This memo covers 9 crystals of space group R3m that contain sulfur. For each one the table gives bulk modulus, Poisson's ratio and minimum direct gap, as calculated with PBEsol in VASP.

| crystal | bulk modulus (GPa) | Poisson's ratio | minimum direct gap (eV) |
|---|---|---|---|
| ScCdSbS | 44.95 | 0.4133 | 0.370 |
| MgHgS2 | 58.60 | 0.3713 | 0.701 |
| Cd5Se4S | 54.08 | 0.3672 | 0.498 |
| Mg2Cd2TeS3 | 52.26 | 0.3599 | 0.268 |
| MgZn2CdS4 | 67.38 | 0.3445 | 1.591 |
| Zn2HgS3 | 69.89 | 0.3390 | 0.669 |
| CdSnSeS | 66.45 | 0.3311 | 1.201 |
| Zn4HgS5 | 73.53 | 0.3257 | 0.870 |
| ZnAlAsS | 72.34 | 0.2824 | 1.159 |

Sorting by bulk modulus mostly sorts by Poisson's ratio in reverse: crystals with a higher bulk modulus generally show a lower Poisson's ratio. MgHgS2 goes against this: its bulk modulus is higher than that of Mg2Cd2TeS3 (58.60 GPa against 52.26 GPa), yet its Poisson's ratio is higher (0.3713 against 0.3599). If we split the table, the 4 crystals that contain zinc come to 70.78 GPa on average for bulk modulus, and the remaining ones to 55.27 GPa. The highest bulk modulus in the table belongs to Zn4HgS5, at 73.53 GPa, and the lowest to ScCdSbS, at 44.95 GPa.